Computed static permittivity and maximum zone-centre phonon frequency without LO shift for crystals of space group R-3

In the following table, 8 crystals of space group R-3 are compared by their static permittivity and maximum zone-centre phonon frequency without LO shift, as calculated with r2SCAN in the unnamed code. Unlike the other columns, the mean atomic mass is derived from the formula rather than from the calculations.

| crystal | static relative permittivity | mean atomic mass (u) | max. phonon at Γ, no LO shift (cm⁻¹) |
|---|---|---|---|
| MgTiO3 | 18.0 | 24.03 | 717.0 |
| CdSnO3 | 11.6 | 55.82 | 622.6 |
| SrTiO3 | 16.6 | 36.70 | 701.4 |
| MgSnB2O6 | 8.1 | 26.06 | 1247.1 |
| ZnSiO3 | 12.5 | 28.29 | 793.8 |
| CaTiO3 | 18.1 | 27.19 | 704.4 |
| TeSO6 | 19.4 | 31.96 | 827.7 |
| BaTiO3 | 16.8 | 46.64 | 692.0 |

At 1247.1 cm⁻¹, MgSnB2O6 has the highest maximum zone-centre phonon frequency without LO shift in the table, and CdSnO3, at 622.6 cm⁻¹, has the lowest. There is a general tendency for the maximum zone-centre phonon frequency without LO shift to be lower when the mean atomic mass is higher.

Compared with MgTiO3, TeSO6 has a higher mean atomic mass (31.96 u versus 24.03 u) but a higher maximum zone-centre phonon frequency without LO shift (827.7 cm⁻¹ versus 717.0 cm⁻¹), contrary to the general pattern. A mean maximum zone-centre phonon frequency without LO shift of 703.7 cm⁻¹ is found for the 4 crystals that contain titanium, against 872.8 cm⁻¹ for all others in the table. Along MgTiO3 717.0 cm⁻¹, CaTiO3 704.4 cm⁻¹, SrTiO3 701.4 cm⁻¹, BaTiO3 692.0 cm⁻¹, where a single element is exchanged for the one below it in the periodic table, every step brings a decrease in maximum zone-centre phonon frequency without LO shift.